For 7 hydrogen interstitials in crystals that contain oxygen I calculated the defect formation energy and maximum shift of a host atom with SevenNet-0, running the calculations in SevenNet. The results are in the table that follows.

\begin{tabular}{lrrrr}
\hline
crystal & crystal structure & defect & defect formation energy (eV) & max. shift of a host atom (Å) \\
\hline
Hf3TiO8 & I-42m & H interstitial, cell of 25 atoms & 1.410 & 0.40 \\
ZrHfGe2O8 & I-4 & H interstitial, cell of 25 atoms & 0.947 & 0.19 \\
BaZrO3 & cubic perovskite & H interstitial, cell of 36 atoms & 0.937 & 0.17 \\
Ba2HfTiO6 & Amm2 & H interstitial, cell of 31 atoms & 0.776 & 0.39 \\
HfTiPb2O6 & I4mm & H interstitial, cell of 31 atoms & 0.525 & 0.27 \\
TiSi3O8 & C2/m & H interstitial, cell of 37 atoms & 0.285 & 0.21 \\
K2NbSbO6 & Pmm2 & H interstitial, cell of 31 atoms & -0.143 & 0.26 \\
\hline
\end{tabular}

The defect formation energy ranges from -0.143 eV for the H interstitial in K2NbSbO6 to 1.410 eV for the H interstitial in Hf3TiO8. There is no clear tendency linking the maximum shifts of a host atom and the defect formation energies of these crystals. Of the crystals in the table, 4 contain hafnium. Their mean defect formation energy is 0.914 eV, while the others average 0.360 eV. For these neutral defects, the energies refer to atoms exchanged with the pure elements.